## Calculated lattice parameter c, density of states near the Fermi level and lattice parameter b of crystals of space group Cmmm that contain nitrogen

The table below lists the lattice parameter c, density of states near the Fermi level and lattice parameter b of 10 crystals of space group Cmmm that contain nitrogen, all calculated with PBEsol in SIESTA 5.4.2.

| crystal | c (Å) | DOS within 0.2 eV of the Fermi level (states/eV per atom) | b (Å) |
|---|---|---|---|
| ZrRu3N4 | 3.284 | 0.92 | 8.6820 |
| ZrHf3N4 | 3.194 | 0.29 | 9.0365 |
| Zr3NbN4 | 3.191 | 0.37 | 9.0275 |
| Ta2Nb2CN3 | 3.114 | 0.37 | 8.8089 |
| Nb2W2CN3 | 3.113 | 0.52 | 8.7323 |
| Ti2Nb2CN3 | 3.065 | 0.39 | 8.6907 |
| Nb2V2CN3 | 3.024 | 0.57 | 8.5548 |
| Nb2Al2CN3 | 3.010 | 0.25 | 8.8318 |
| ZrV3N4 | 2.997 | 0.67 | 8.4583 |
| Mn2Co2N | 2.763 | 0.72 | 6.3771 |

Of the crystals listed, ZrRu3N4 has the highest density of states near the Fermi level (0.92 states/eV per atom), while the lowest density of states near the Fermi level belongs to Nb2Al2CN3 (0.25 states/eV per atom). On the whole, the density of states near the Fermi level runs against the lattice parameter b, with crystals of larger lattice parameter b mostly showing a lower density of states near the Fermi level.

The trend does not hold for every pair. For ZrRu3N4 the lattice parameter b is 8.6820 Å, larger than the 8.4583 Å of ZrV3N4, but the density of states near the Fermi level of ZrRu3N4 is 0.92 states/eV per atom, which is higher than the 0.67 states/eV per atom found for ZrV3N4. Nb2W2CN3 and Nb2Al2CN3 have almost the same lattice parameter b, 8.7323 Å and 8.8318 Å, yet their values of the density of states near the Fermi level differ clearly, at 0.52 states/eV per atom and 0.25 states/eV per atom.